Using the unnamed code with r2SCAN+D3(BJ)-ATM, we computed the ionisation energy, minimum direct gap, mean nearest-neighbour distance and surface energy of 8 films with (100) faces. The table summarizes the results.

```
crystal            crystal structure    film  ionisation energy (eV)  minimum direct gap (eV)  mean nearest-neighbour distance (Å)  surface energy (J/m²)
Ag2S3(100)                      Fdd2  12.0 Å                    5.58                     1.24                                 2.22                   0.59
Mg4Zn3O7(100)                   C2/m   9.5 Å                    4.42                     3.05                                 2.03                   1.64
Sr2ZnCu2S2O2(100)             I4/mmm   4.0 Å                    1.97                     0.39                                 2.20                   1.00
Ba2ZrO4(100)                  I4/mmm   6.3 Å                    3.73                     2.96                                 2.23                   1.16
ScHfTaO6(100)                 P4_2nm   7.2 Å                    7.94                     3.97                                 1.95                   1.53
BiVO4(100)                  I4_1/amd   3.7 Å                    7.72                     3.68                                 1.79                   0.51
Mg2ZnCd2S5(100)                 Imm2   8.0 Å                    6.35                     2.73                                 2.39                   0.65
Ga2InAs3(100)                   Imm2   6.1 Å                    5.19                     1.08                                 2.47                   0.79
```

Across the table, mean nearest-neighbour distance and minimum direct gap mostly move in opposite directions, a larger mean nearest-neighbour distance usually meaning a smaller minimum direct gap. Mg2ZnCd2S5(100) runs against this trend: its mean nearest-neighbour distance is larger than that of Sr2ZnCu2S2O2(100) (2.39 Å against 2.20 Å), yet its minimum direct gap, at 2.73 eV, is larger than the 0.39 eV of Sr2ZnCu2S2O2(100). The 3 crystals that contain sulfur have a mean minimum direct gap of 1.45 eV, the others 2.95 eV.